The table lists the Fermi velocity and density of states near the Fermi level of 9 crystals that contain germanium, as calculated with PBEsol in VASP. The calculations were performed on structures previously relaxed at the PBE level. The column of mean atomic masses is taken from the formulas and does not stem from the calculations.

```
crystal	structure	mean Fermi velocity (×10⁵ m/s)	DOS within 0.2 eV of the Fermi level (states/eV per atom)	mean atomic mass (u)
NiPdSiGe	Pmm2	6.1	0.32	66.5
HfTiGe2	Cmmm	3.6	0.51	92.9
ZrTiGe2	Amm2	3.6	0.47	71.1
FeGe	zinc blende	2.0	1.88	64.2
Ni2SiGe	Pmm2	5.3	0.47	54.5
TiGeSnC	Pmm2	3.8	0.63	62.8
VGe2B	R3m	2.8	0.82	51.8
SnGeSiC	Pmm2	8.0	0.29	57.9
SiGeSn2	P3m1	4.3	0.25	84.5
```

The density of states near the Fermi level ranges from 0.25 states/eV per atom for SiGeSn2 to 1.88 states/eV per atom for FeGe. The Fermi velocity is mostly lower where the density of states near the Fermi level is higher. This tendency is not followed by NiPdSiGe and SiGeSn2. Although NiPdSiGe has the higher density of states near the Fermi level (0.32 states/eV per atom against 0.25 states/eV per atom), its Fermi velocity is higher (6.1 ×10⁵ m/s against 4.3 ×10⁵ m/s).